**Volume per atom and density in crystals that contain strontium**

VASP calculations with PBEsol provided the volume per atom and density of the 10 crystals that contain strontium in the table. Unlike the other columns, the mean atomic mass is obtained directly from the formula and not from the calculations.

```
crystal	structure	mean atomic mass (u)	volume per atom (Å³)	density (g/cm³)
SrSiH6	Fm-3m	15.2	15.04	1.68
SrMg3	P-6m2	40.1	28.76	2.32
SrCl2	CdI2 type	52.8	33.11	2.65
SrSi2	P4_332	47.9	22.85	3.48
SrSi	Cmcm	57.9	26.81	3.58
SrO	wurtzite	51.8	20.05	4.29
SrO	Cmcm	51.8	19.94	4.32
BaSrI4	P4/mmm	122.1	43.94	4.61
SrSnP	P4/nmm	79.1	27.72	4.74
Sr2Ir	antifluorite	122.5	30.33	6.71
```

Where the mean atomic mass is higher, the volume per atom is mostly larger too. Contrary to this tendency, the volume per atom of SrO (wurtzite) (20.05 Å³) is smaller than that of SrMg3 (28.76 Å³), even though the mean atomic mass of SrO (wurtzite) (51.8 u) is higher than that of SrMg3 (40.1 u). Another exception concerns SrSnP and SrCl2. The mean atomic mass of SrSnP, 79.1 u, is higher than that of SrCl2, 52.8 u, yet the volume per atom of SrSnP, 27.72 Å³, is smaller than that of SrCl2, 33.11 Å³.